The table summarizes the Debye temperature, Young's modulus, Fermi velocity and density of states near the Fermi level computed for 6 elemental crystals, using the PBE+D3(BJ) method as implemented in VASP.

```
crystal	structure	elastic Debye temperature (K)	Young's modulus (GPa)	mean Fermi velocity (×10⁵ m/s)	DOS within 0.2 eV of the Fermi level (states/eV per atom)
In	I4/mmm	89.31	13	14.911	0.5
S	Pm-3m	324.61	54	14.887	0.5
Sb	hcp	190.20	57	11.303	0.7
Al	fcc	469.92	94	14.258	0.4
As	Pm-3m	316.42	108	15.979	0.4
Cu	fcc	383.45	165	11.041	0.3
```

The Debye temperatures range from 89.31 K for In to 469.92 K for Al. A higher Debye temperature is generally accompanied by a lower density of states near the Fermi level, although the trend is not strict. One counterexample is found in S, whose Debye temperature is higher than that of As (324.61 K against 316.42 K) while its density of states near the Fermi level is higher (0.5 states/eV per atom against 0.4 states/eV per atom).